Band gaps for a set of crystals of space group P-3m1

The table below lists the band gaps of 9 crystals of space group P-3m1, as calculated with PBE+D3(BJ) in CP2K 2026.2. The geometries were not optimised in this step, having previously been relaxed with PBE. Unlike the other quantities, the mean atomic mass is not calculated but derived from the chemical formula.

| crystal | band gap (eV) | mean atomic mass (u) |
|---|---|---|
| Cu3AuSn4 | 0.0 | 107.81 |
| SrAl2Si2 | 0.0 | 39.55 |
| SrMg2Bi2 | 0.5 | 110.84 |
| SrMg2Sb2 | 1.0 | 75.95 |
| SrMg2As2 | 1.3 | 57.21 |
| SrMg2P2 | 1.5 | 39.64 |
| BaSr2MgGe2O8 | 3.7 | 43.58 |
| La2O3 | 3.8 | 65.16 |
| Lu2O3 | 3.9 | 79.59 |

In these data, knowledge of the band gap gives little indication of the mean atomic mass. The series SrMg2P2 1.5 eV, SrMg2As2 1.3 eV, SrMg2Sb2 1.0 eV, SrMg2Bi2 0.5 eV, in which one element descends its group, shows a band gap that decreases throughout.